### Calculated maximum atomic spin moments of crystals of three elements

The following table reports calculated maximum atomic spin moments for 8 crystals of three elements, obtained with AM05 in Quantum ESPRESSO. All calculations were performed on structures that had previously been relaxed with PBEsol. The mean atomic mass is determined by the composition and is therefore not an outcome of the calculations.

```
crystal         structure  max. spin moment of an atom (μB)  mean atomic mass (u)
CrGaCo2           Heusler                              1.40                 59.90
CoCu2Sn           Heusler                              0.97                 76.18
LaFeS3   cubic perovskite                              2.20                 58.19
Cu2AgRu             I-4m2                              0.26                 84.01
CoNiH2             P4/mmm                              1.00                 29.91
FeCo2Pt              Pmmm                              2.60                 92.20
CaFe2O4          I4_1/amd                              3.45                 30.82
HfCrSb2             P-3m1                              2.68                118.50
```

Values of the maximum atomic spin moment span the interval between 0.26 μB, found for Cu2AgRu, and 3.45 μB, found for CaFe2O4. The maximum atomic spin moment does not follow the mean atomic mass in any clear way across the table. For the 3 crystals that contain iron, we obtain a mean maximum atomic spin moment of 2.75 μB, while the rest average 1.26 μB.